Listed are 8 crystals with the Heusler structure together with their volume per atom and formation energy. The numbers come from calculations with SCAN, run in GPAW 26.7.0.

| crystal | volume per atom (Å³) | formation energy (eV/atom) |
|---|---|---|
| Al2PtIr | 13.548 | -1.10 |
| TaAlRu2 | 14.360 | -0.93 |
| TiTaRu2 | 14.928 | -0.68 |
| ZrCu2Ag | 15.271 | -0.12 |
| ZrCdCu2 | 15.792 | -0.23 |
| LiAg2Ge | 15.809 | -0.17 |
| ZnAg2Ge | 16.709 | 0.19 |
| CdAg2Ge | 18.330 | 0.15 |

As a rough rule in this set, the larger the volume per atom, the higher the formation energy, with some pairs breaking the pattern. A case that breaks the pattern is ZrCdCu2. Its volume per atom of 15.792 Å³ is larger than the 15.271 Å³ of ZrCu2Ag, and yet its formation energy, at -0.23 eV/atom, is lower than the -0.12 eV/atom of ZrCu2Ag.